## Crystals with the fcc structure: electron–phonon coupling constant, longitudinal speed of sound and electron mean free path at 300 K

For 9 crystals with the fcc structure, we compute the electron–phonon coupling constant, longitudinal speed of sound and electron mean free path at 300 K with r2SCAN, using the unnamed plane-wave code, and collect the results in the table below.

\begin{tabular}{lrrr}
\hline
crystal & electron–phonon coupling λ & longitudinal speed of sound (km/s) & electron mean free path at 300 K (nm) \\
\hline
Rh & 0.406 & 6.35 & 8 \\
Ti & 1.121 & 6.00 & 2 \\
Re & 0.892 & 5.60 & 4 \\
Ir & 0.429 & 5.57 & 9 \\
Cu & 0.125 & 5.10 & 40 \\
Zr & 1.318 & 4.55 & 2 \\
Pd & 0.394 & 4.52 & 8 \\
Ag & 0.140 & 3.71 & 49 \\
Hf & 0.984 & 3.59 & 3 \\
\hline
\end{tabular}

The longitudinal speed of sound does not follow the electron mean free path at 300 K in any clear way here. The highest longitudinal speed of sound we find is that of Rh, 6.35 km/s, and the lowest longitudinal speed of sound is that of Hf, 3.59 km/s.